On the effective electron mass and effective hole mass of crystals of space group R3m

Below are the effective electron mass and effective hole mass of 8 crystals of space group R3m. All values were calculated with optB88-vdW in SIESTA 5.4.2.

```
crystal	electron mass (mₑ)	hole mass (mₑ)
LiInH2F2	0.562	0.90
InPO3	0.146	0.76
SiSnC2	0.320	0.39
Zn4CdSe2S3	0.125	0.36
Zn5Se2S3	0.137	0.34
Al5As3P2	0.332	0.30
Zn4TeSe3	0.079	0.23
GaSe	0.088	0.16
```

On the whole, the effective electron mass rose with the effective hole mass, though not in every case. A counterexample was InPO3 compared with Al5As3P2. Its effective hole mass of 0.76 mₑ exceeded the 0.30 mₑ of Al5As3P2, but its effective electron mass of 0.146 mₑ was smaller than the 0.332 mₑ of Al5As3P2. Taken as a group, the 4 crystals that contain selenium averaged 0.107 mₑ in effective electron mass, the remaining ones 0.340 mₑ.